## Computed longitudinal speed of sound and Debye temperature for a set of crystals that contain nickel

The table lists the longitudinal speed of sound and Debye temperature of 17 crystals that contain nickel, calculated with SevenNet-l3i5 in SevenNet 0.13.0. Unlike the other columns, the mean atomic mass is fixed by the formula and was not calculated.

```
crystal	structure	longitudinal speed of sound (km/s)	mean atomic mass (u)	elastic Debye temperature (K)
Co2NiMoSi8	R3m	6.379	41	347.11
Al5Ni	P4/mmm	6.274	32	381.40
FeCoNi6	P4/mmm	5.958	58	464.47
YCo3NiB	P6/mmm	5.702	56	392.67
MnCoNi6	Pmm2	5.677	58	445.20
Co2Ni2Cu3Pd	Pmm2	5.494	67	385.92
Al12Ni2Rh6Ir3Ru	Fmm2	5.445	72	341.46
CoNiRu2	Cm	5.423	80	363.78
Fe2Ni5	C2/m	5.298	58	416.95
CoNi2Pt	Pmmm	5.143	93	363.39
MnFe2Ni5Pt4	Pmmm	4.739	103	330.95
YNiSb	half-Heusler	4.613	90	268.42
FeNiPt	P3m1	4.504	103	293.95
NiIr3Si3Ge	Pm	4.367	99	266.47
CoNi3Cu8	Pm-3m	4.122	62	72.87
NiCuAg2Sn4	C2/m	3.260	102	172.96
Cr3NiPb4	P-3m1	2.904	130	157.20
```

Co2NiMoSi8 has the highest longitudinal speed of sound in the table, at 6.379 km/s, while Cr3NiPb4 has the lowest, at 2.904 km/s. As a rule, though not always, a higher longitudinal speed of sound comes with a lower mean atomic mass.

CoNi2Pt and CoNi3Cu8 run against this trend. The longitudinal speed of sound of CoNi2Pt is higher (5.143 km/s versus 4.122 km/s), while its mean atomic mass is higher (93 u versus 62 u). Crystals that contain cobalt, of which there are 8, have a mean longitudinal speed of sound of 5.487 km/s. The rest average 4.600 km/s.